Results for point defects in crystals that contain germanium: defect formation energy and maximum gap near the Fermi level

This memo reports the defect formation energy and maximum gap near the Fermi level of 9 point defects in crystals that contain germanium. All values were calculated with PBEsol using VASP 6.6.1.

| crystal | crystal structure | defect | defect formation energy (eV) | max. gap near the Fermi level (eV) |
|---|---|---|---|---|
| GeSn3O8 | Cmmm | Sn vacancy (site 1 of 2), cell of 47 atoms | 12.00 | 1.0 |
| HfGeO4 | I4_1/a | Ge-on-Hf antisite, cell of 24 atoms | 8.02 | 2.0 |
| Si2GeN4 | Pm | Ge interstitial, cell of 43 atoms | 5.04 | 2.0 |
| HfSi2GeO8 | Pmm2 | Ge-on-Si antisite (site 2 of 4), cell of 24 atoms | 3.30 | 2.7 |
| Ge2SeS | – | Ge vacancy (5-fold site), sheet, cell of 35 atoms | 0.95 | 1.0 |
| SiGe | Cm | Ge-on-Si antisite (next to 3 Ge and 1 Si), cell of 36 atoms | 0.01 | 0.4 |
| Si7Ge3 | R3m | Ge-on-Si antisite (site 2 of 7), cell of 40 atoms | -0.04 | 0.3 |
| SiGe5N8 | Pm | Si-on-Ge antisite (site 2 of 5), cell of 28 atoms | -2.32 | 2.6 |
| SiGeSnN4 | Pm | Si-on-Sn antisite (site 1 of 2), cell of 28 atoms | -3.98 | 1.8 |

No clear relation between defect formation energy and maximum gap near the Fermi level is apparent in this table. Of the crystals in the table, the Ge-on-Si antisite in HfSi2GeO8 has the largest maximum gap near the Fermi level, at 2.7 eV, and the Ge-on-Si antisite in Si7Ge3 has the smallest, at 0.3 eV.

The defects are neutral, and their energies refer to atoms exchanged with the pure elements.